**Crystals of space group Cmmm, Debye temperature and Young's modulus from calculation**

The table lists the Debye temperature and Young's modulus of 12 crystals of space group Cmmm, calculated with PBEsol in GPAW 26.7.0.

| crystal | elastic Debye temperature (K) | Young's modulus (GPa) |
|---|---|---|
| SnPb3Te4 | 196.1 | 71 |
| SnPb3Se4 | 213.8 | 76 |
| TaW3 | 349.3 | 346 |
| LuYOs4Si4 | 359.1 | 226 |
| LuTaO4 | 440.4 | 228 |
| YTaO4 | 475.2 | 209 |
| TaWSi2Ge2 | 518.5 | 377 |
| ZrHfO4 | 526.1 | 259 |
| ScTaO4 | 548.4 | 249 |
| NbWSi2Ge2 | 555.5 | 367 |
| Zr3VC4 | 751.5 | 431 |
| YAl3N4 | 868.6 | 371 |

YAl3N4 has the highest Debye temperature in the table (868.6 K), and SnPb3Te4 has the lowest Debye temperature (196.1 K). The data show a general trend of Young's modulus rising with Debye temperature.

Compared with TaW3, YTaO4 has a higher Debye temperature (475.2 K against 349.3 K), while its Young's modulus is lower (209 GPa against 346 GPa). A second exception is ScTaO4 against TaWSi2Ge2: the Debye temperature of ScTaO4 is higher (548.4 K against 518.5 K), yet its Young's modulus is lower (249 GPa against 377 GPa).